Defect formation energy and outward shift of the neighbours across point defects in crystals that contain tin

The table lists defect formation energy and outward shift of the neighbours for 11 point defects in crystals that contain tin, all computed with SevenNet-0 in SevenNet.

```
crystal    crystal structure                                             defect  defect formation energy (eV)  mean outward shift of neighbours (Å)
SiGeSn2                  R3m                       Ge vacancy, cell of 27 atoms                         -0.28                                 -0.54
SnTe               rock salt                       Sn vacancy, cell of 31 atoms                         -0.15                                  0.05
Si8Ge5Sn                 R3m  Ge-on-Si antisite (site 1 of 8), cell of 42 atoms                         -0.06                                  0.05
Mg2SiSnO6                 R3                Mg-on-Sn antisite, cell of 40 atoms                          0.67                                  0.01
Ge3Sn                 P6_3mc        Ge vacancy (next to 4 Ge), cell of 31 atoms                          0.69                                 -0.60
CuPd2Sn               P4/mmm                Sn-on-Pd antisite, cell of 32 atoms                          1.14                                  0.05
Hf2SnC              P6_3/mmc                        C vacancy, cell of 31 atoms                          2.86                                  0.04
Si4SnC5                 P3m1         Si vacancy (site 4 of 4), cell of 29 atoms                          7.93                                  0.22
CdSnF6                   R-3                       Cd vacancy, cell of 31 atoms                          8.12                                  0.15
HfSnO4                  Cmmm                       Sn vacancy, cell of 23 atoms                         10.90                                  0.23
GeSn3O8                 C2/m         Sn vacancy (site 2 of 2), cell of 35 atoms                         11.11                                  0.07
```

Crystals with a larger outward shift of the neighbours mostly have a higher defect formation energy too. An exception: the Sn vacancy in SnTe has a larger outward shift of the neighbours than the Ge vacancy in Ge3Sn (0.05 Å, -0.60 Å), and still its defect formation energy is lower (-0.15 eV, 0.69 eV).

These are neutral defects. Atoms added or removed are taken from or put into the pure elements.